### Computed entropy at 298 K, bulk modulus and Grüneisen parameter for crystals that contain nickel

Below are the calculated entropy at 298 K, bulk modulus and Grüneisen parameter of 8 crystals that contain nickel. All values come from PBEsol calculations in VASP.

```
crystal,entropy at 298 K (J/(K·mol of atoms)),bulk modulus (GPa),Grüneisen parameter at 300 K
NbNiRuSi2 (I-4m2),26.3,217.15,1.88
ZrHf3Ni4Sn4 (P-43m),32.5,139.41,1.56
NiSi2 (fluorite),21.7,158.32,1.66
Hf2Ni2GeSn (P-4m2),31.9,148.09,1.56
InNi (CsCl type),39.6,138.63,2.67
Al4Ni3Rh (Im-3m),26.4,180.97,1.99
MgNiP (half-Heusler),27.0,117.11,2.18
Al3NiRu2 (P-3m1),23.7,205.43,1.75
```

In this set, MgNiP has the lowest bulk modulus, 117.11 GPa, and NbNiRuSi2 the highest, 217.15 GPa. The entropy at 298 K and the bulk modulus tend to run in opposite directions: a higher entropy at 298 K usually comes with a lower bulk modulus. The tendency fails for NbNiRuSi2 and NiSi2. Although NbNiRuSi2 has the higher entropy at 298 K, 26.3 J/(K·mol of atoms) against 21.7 J/(K·mol of atoms), its bulk modulus of 217.15 GPa is higher than the 158.32 GPa of NiSi2. Another case is ZrHf3Ni4Sn4, whose entropy at 298 K (32.5 J/(K·mol of atoms)) is higher than that of MgNiP (27.0 J/(K·mol of atoms)), while its bulk modulus (139.41 GPa) is higher than that of MgNiP (117.11 GPa).